**Point defects in crystals that contain tantalum: calculated substitution energy, distance to the site's neighbours and change in volume per atom**

For 12 point defects in crystals that contain tantalum, the substitution energy, distance to the site's neighbours and change in volume per atom were calculated with rVV10 using the unnamed code, and the results are collected in the table below.

| crystal | crystal structure | defect | substitution energy (eV) | mean distance to neighbours (Å) | change in volume (%) |
|---|---|---|---|---|---|
| Ta2W2TeS7 | P3m1 | Al-doped, cell of 48 atoms | 1.579 | 2.71 | 0.542 |
| Ta2MoTe2Se4 | P3m1 | Cl-doped, cell of 36 atoms | -0.833 | 2.51 | -1.944 |
| Ta2Sn3Se10 | C2/m | Bi-doped, cell of 30 atoms | 0.450 | 2.92 | 1.482 |
| Hf4TaTe4S6 | P-3m1 | Cl-doped, cell of 60 atoms | -1.458 | 2.68 | -0.685 |
| TaMoTeSe3 | P3m1 | Nb-doped, cell of 24 atoms | -0.523 | 2.71 | 0.930 |
| Hf3TaTeSe7 | P3m1 | Nb-doped, cell of 48 atoms | -0.210 | 2.69 | 0.026 |
| TaS2 | P6_3/mmc | O-doped, cell of 24 atoms | -1.768 | 2.10 | -1.463 |
| TaSe2 | P-6m2 | Nb-doped, cell of 36 atoms | -0.212 | 2.64 | -0.030 |
| TaNbPdSe6 | Cm | As-doped, cell of 45 atoms | 1.192 | 2.68 | -0.041 |
| TaWMo2S8 | Pmm2 | Cl-doped, cell of 24 atoms | 0.715 | 2.53 | -0.958 |
| TaWSe3S | P3m1 | Sb-doped, cell of 24 atoms | 3.387 | 2.71 | 4.087 |
| TaW3Te4Se4 | P3m1 | Br-doped, cell of 36 atoms | 0.405 | 2.68 | -0.894 |

- Sorting the table by distance to the site's neighbours shows the change in volume per atom generally increasing as well, with some exceptions.
- Cl-doped Hf4TaTe4S6 and Nb-doped TaSe2 go against this tendency. Cl-doped Hf4TaTe4S6 has the larger distance to the site's neighbours (2.68 Å against 2.64 Å), yet its change in volume per atom is smaller (-0.685 % against -0.030 %).
- Although the distance to the site's neighbours of Nb-doped Hf3TaTeSe7 (2.69 Å) is close to that of Sb-doped TaWSe3S (2.71 Å), their change in volume per atom differs markedly: 0.026 % against 4.087 %.

Each defect is neutral, and its energy assumes that atoms are exchanged with the pure elements.